The table holds calculated formation energy and mean nearest-neighbour distance. It covers 9 crystals of two elements. The calculations used LDA in SIESTA. The mean atomic mass is not a calculated result. It follows from the formula.

| crystal | mean atomic mass (u) | formation energy (eV/atom) | mean nearest-neighbour distance (Å) |
|---|---|---|---|
| V2O5 (I4/mmm) | 25.98 | −2.449 | 1.7611 |
| ZnSe (zinc blende) | 72.18 | −0.574 | 2.4349 |
| RuSe2 (Pa-3) | 86.34 | −0.467 | 2.4640 |
| BaGa5 (P6/mmm) | 80.99 | −0.340 | 2.8045 |
| PdSe2 (Pbca) | 88.12 | −0.306 | 2.5449 |
| PtSb2 (P-3m1) | 146.20 | −0.261 | 2.6789 |
| Ti3In (P4/mmm) | 64.61 | −0.135 | 2.7743 |
| IrTe2 (CdI2 type) | 149.14 | −0.079 | 2.6593 |
| Ta3Nb5 (Pmmm) | 125.92 | −0.001 | 2.8086 |

The mean nearest-neighbour distance and the formation energy tend to rise together. A larger mean nearest-neighbour distance usually comes with a higher formation energy. Not every pair fits. For BaGa5 the mean nearest-neighbour distance is 2.8045 Å and the formation energy is −0.340 eV/atom. For IrTe2 they are 2.6593 Å and −0.079 eV/atom. The formation energy of BaGa5 is lower, although its mean nearest-neighbour distance is larger. The mean nearest-neighbour distance is largest for Ta3Nb5, 2.8086 Å, and smallest for V2O5, 1.7611 Å.